**Calculated mean nearest-neighbour distance and formation energy of crystals of space group Amm2 that contain oxygen**

Here we collect 14 crystals of space group Amm2 that contain oxygen. For each one the table gives the mean nearest-neighbour distance and formation energy, calculated with SevenNet-l3i5+D3(BJ) using SevenNet.

```
crystal       mean nearest-neighbour distance (Å)  formation energy (eV/atom)
SrZrO3                                      2.175                      -3.275
BaSrZr2O6                                   2.230                      -3.297
Rb2KTa3B2O12                                1.857                      -2.671
KLaTi2O6                                    2.088                      -3.143
Ba3HfTi2O9                                  2.111                      -3.278
Ba2ZrTiO6                                   2.138                      -3.248
Ca2ZrTiO6                                   1.999                      -3.162
BaCaTi2O6                                   2.036                      -3.179
KScZr2O6                                    2.108                      -3.038
Ca8Bi3AsO2                                  2.640                      -1.635
Sr2ZrTiO6                                   2.076                      -3.240
RbHf2AlS5O                                  2.296                      -1.637
SrTi2PbO6                                   2.040                      -2.801
Ba2HfTiO6                                   2.137                      -3.328
```

The formation energy ranges from -3.328 eV/atom for Ba2HfTiO6 up to -1.635 eV/atom for Ca8Bi3AsO2. Sorting by formation energy does not bring any clear order into mean nearest-neighbour distance for this set.

The 8 crystals that contain titanium have a mean formation energy of -3.172 eV/atom. For the others the mean is -2.592 eV/atom. In the series Ca2ZrTiO6 -3.162 eV/atom, Sr2ZrTiO6 -3.240 eV/atom, Ba2ZrTiO6 -3.248 eV/atom, only one element changes, moving down a group, and the formation energy decreases every time.